In the table, 18 crystals that contain germanium are listed together with their formation energy and maximum zone-centre phonon frequency without LO shift, obtained from PBEsol calculations performed in Quantum ESPRESSO. Mean atomic masses were derived from the formulas and are not outputs of the calculations.

```
crystal       structure  formation energy (eV/atom)  max. phonon at Γ, no LO shift (cm⁻¹)  mean atomic mass (u)
GeC5               P3m1                      0.7423                               1240.95                  22.1
SiGe3             P-6m2                      0.0214                                452.38                  61.5
SiGe               Pmma                      0.0123                                480.91                  50.4
ZnCoRuGe          F-43m                     -0.1664                                241.96                  74.5
HfVGe2           P4/mmm                     -0.1913                                281.71                  93.7
CoGe              P2_13                     -0.2728                                298.78                  65.8
RuGe          CsCl type                     -0.3003                                166.94                  86.8
BeAg2GeS4           I-4                     -0.4614                                527.67                  53.2
SiGeS4              I-4                     -0.5109                                523.33                  38.2
BeGeN2            I-42d                     -0.7670                                761.73                  27.4
Hf3Ge3N8             R3                     -0.7703                                827.16                  61.8
HfPdGe     half-Heusler                     -0.7786                                206.26                 119.2
HfGeN2O            I4mm                     -1.2411                                863.21                  59.0
InAgGe2O6           R-3                     -1.3301                                588.33                  46.4
In2Ge2O7           C2/m                     -1.7093                                983.22                  44.3
LiAlGeO4            I-4                     -2.3015                                814.50                  24.4
HfGeO4            P-4m2                     -2.4374                                728.17                  52.5
ZrGeO4           I4_1/a                     -2.6682                                766.54                  38.0
```

The lowest maximum zone-centre phonon frequency without LO shift was calculated for RuGe, 166.94 cm⁻¹, whereas GeC5 reaches the highest maximum zone-centre phonon frequency without LO shift in the set, 1240.95 cm⁻¹. An inverse relation between mean atomic mass and maximum zone-centre phonon frequency without LO shift is observed: a higher mean atomic mass mostly goes with a lower maximum zone-centre phonon frequency without LO shift. Compare Hf3Ge3N8 and SiGeS4: the mean atomic mass is higher for Hf3Ge3N8 (61.8 u against 38.2 u), whereas the maximum zone-centre phonon frequency without LO shift of Hf3Ge3N8 is higher (827.16 cm⁻¹ against 523.33 cm⁻¹). This does not follow the tendency. Averaged over the 6 crystals that contain oxygen, the maximum zone-centre phonon frequency without LO shift is 790.66 cm⁻¹. For the remaining crystals the mean is 500.81 cm⁻¹.